## Table: refractive index, lattice parameter a, static permittivity and effective electron mass for crystals with the zinc-blende structure

Below are 15 crystals with the zinc-blende structure with their refractive index, lattice parameter a, static permittivity and effective electron mass, each calculated in the unnamed code using r2SCAN.

```
crystal,long-wavelength refractive index,a (Å),static relative permittivity,electron mass (mₑ)
AlSb,3.195,6.177,11.53,0.306
MgSe,2.059,5.947,6.67,0.214
CdS,2.344,5.878,9.09,0.153
AlAs,2.867,5.678,10.22,0.315
ZnSe,2.531,5.665,9.47,0.125
AlP,2.707,5.479,9.50,0.322
GaP,3.060,5.452,11.39,0.303
ZnS,2.330,5.389,8.53,0.194
BSb,3.289,5.248,11.39,0.325
ScN,2.462,4.872,12.47,0.848
BAs,3.052,4.784,9.37,0.287
GeC,2.747,4.568,10.53,0.317
BP,2.957,4.537,8.83,0.303
GaN,2.346,4.498,9.95,0.173
BN,2.111,3.610,6.93,0.376
```

Crystals with a higher static permittivity tend to have a higher refractive index as well. Not every pair follows the rule. The static permittivity of ScN is higher than that of BAs, 12.47 against 9.37, yet its refractive index, 2.462, is lower than that of BAs, 3.052. Compare ZnSe and BAs. Their static permittivities nearly match at 9.47 and 9.37, while their refractive indices stand clearly apart at 2.531 and 3.052.